# Density, formation energy and lattice parameter a of crystals of space group Pm-3m that contain oxygen

All 6 crystals of space group Pm-3m that contain oxygen in the table were run with mBEEF in VASP 6.6.1, and the columns give density, formation energy and lattice parameter a.

| crystal | density (g/cm³) | formation energy (eV/atom) | a (Å) |
|---|---|---|---|
| La3YO | 6.257 | -1.2368 | 5.1731 |
| La3ScO | 5.978 | -1.2411 | 5.1005 |
| La3GaO | 6.726 | -1.4931 | 4.9871 |
| La3InO | 7.037 | -1.5791 | 5.0554 |
| MgFe3O4 | 5.459 | -1.6142 | 4.2694 |
| Mg3FeO4 | 4.240 | -2.5051 | 4.2262 |

The highest formation energy in the table belongs to La3YO at -1.2368 eV/atom, and the lowest to Mg3FeO4 at -2.5051 eV/atom. There is a tendency for lattice parameter a and formation energy to rise together: where the lattice parameter a is larger, the formation energy is usually higher too. Not every crystal follows the trend. For La3InO the lattice parameter a is 5.0554 Å, larger than the 4.9871 Å of La3GaO, and still its formation energy (-1.5791 eV/atom) is lower than that of La3GaO (-1.4931 eV/atom).